# Band gap, electron affinity and surface energy computed for films with (101) faces

The following table gives calculated band gap, electron affinity and surface energy for 13 films with (101) faces. The calculations used r2SCAN and were carried out with VASP.

| crystal | crystal structure | film | band gap (eV) | electron affinity (eV) | surface energy (J/m²) |
|---|---|---|---|---|---|
| RbInTe2(101) | I4/mcm | 5.6 Å | 2.25 | 2.4 | 0.15 |
| TlS(101) | I4/mcm | 7.7 Å | 1.53 | 3.7 | 0.40 |
| PtS(101) | P4_2/mmc | 15.1 Å | 0.65 | 5.0 | 0.92 |
| Cu2HgI4(101) | I-42m | 5.4 Å | 1.54 | 3.9 | 0.11 |
| CaWO4(101) | I4_1/a | 14.2 Å | 4.56 | 1.8 | 0.70 |
| ZrO2(101) | P4_2/nmc | 5.9 Å | 4.11 | 2.8 | 1.20 |
| ZnGa2S4(101) | I-42m | 4.7 Å | 2.62 | 4.0 | 0.62 |
| ZrSO(101) | P4/nmm | 9.3 Å | 1.67 | 3.9 | 1.42 |
| ZnIn2Se4(101) | I-42m | 10.2 Å | 1.44 | 4.6 | 0.51 |
| Na4SeS(101) | P4/mmm | 15.3 Å | 2.81 | 1.3 | 0.28 |
| SiO2(101) | P4_12_12 | 12.3 Å | 6.37 | 2.3 | 0.67 |
| BiVO4(101) | I4_1/a | 14.0 Å | 2.69 | 3.6 | 0.46 |
| GeO2(101) | rutile | 12.1 Å | 2.45 | 5.2 | 1.85 |

Crystals with a larger electron affinity tend to have a smaller band gap, although the relation is not strict. GeO2(101) and TlS(101) run against the tendency: with an electron affinity of 5.2 eV against 3.7 eV, GeO2(101) has the larger electron affinity, whereas its band gap, 2.45 eV against 1.53 eV, is larger. Values of the electron affinity lie between 1.3 eV, for Na4SeS(101), and 5.2 eV, for GeO2(101).